Table lists 9 crystals that contain magnesium with effective electron mass and elastic constant C33, calculated with PBE in VASP.

```
crystal	structure	electron mass (mₑ)	C33 (GPa)
Mg5Zn2O7	I4/mmm	0.30	259
MgZnSn2O6	R3	0.23	206
Mg3Zn2CdS6	P3m1	0.20	106
Mg2PI	P3m1	0.35	90
CaMg2As2	P-3m1	0.37	86
MgHgS2	R3m	0.11	85
Mg3TeSeS	P3m1	0.21	76
Mg6TeSe5	P3m1	0.19	66
MgHfAs2	I-42d	0.86	64
```

Of all entries, MgHfAs2 has the largest effective electron mass and MgHgS2 the smallest (0.86 mₑ and 0.11 mₑ). Effective electron mass versus elastic constant C33: no discernible pattern. The 3 crystals that contain sulfur average 0.17 mₑ in effective electron mass. The others average 0.38 mₑ. These calculations do not show whether all of these crystals can be made. Some exist only on paper.